**Calculated volume per atom, formation energy, density of states near the Fermi level and density of crystals that contain tellurium**

The table lists the volume per atom, formation energy, density of states near the Fermi level and density of 9 crystals that contain tellurium, calculated with r2SCAN in VASP 6.6.1.

| crystal | structure | volume per atom (Å³) | formation energy (eV/atom) | DOS within 0.2 eV of the Fermi level (states/eV per atom) | density (g/cm³) |
|---|---|---|---|---|---|
| Hg5Te4S | R3m | 33.622 | -0.17 | 0.05 | 7.63 |
| TlCuTe2 | I-42d | 31.440 | -0.18 | 0.08 | 6.91 |
| Cd5Te2Se3 | R-3m | 25.111 | -0.52 | 0.20 | 6.97 |
| GaAgTe2 | P-42_1m | 26.433 | -0.09 | 0.27 | 6.80 |
| Th2SbPTe2 | P-4m2 | 28.430 | -1.24 | 0.30 | 8.49 |
| Au3BiTe4 | C2/m | 27.655 | -0.10 | 0.31 | 9.83 |
| PtPbTeSe | P4/mmm | 24.773 | -0.15 | 0.42 | 10.20 |
| PtGeSb2TeSe4 | Cm | 26.038 | -0.13 | 0.43 | 6.77 |
| Ni6SbTe2 | I4mm | 15.155 | -0.15 | 0.64 | 8.88 |

Density of states near the Fermi level and volume per atom are negatively correlated in this set: crystals whose density of states near the Fermi level is higher mostly have a smaller volume per atom. The trend does not hold for Au3BiTe4 and Cd5Te2Se3. Although the density of states near the Fermi level of Au3BiTe4, 0.31 states/eV per atom, is higher than that of Cd5Te2Se3, 0.20 states/eV per atom, the volume per atom of Au3BiTe4 (27.655 Å³) is larger than that of Cd5Te2Se3 (25.111 Å³).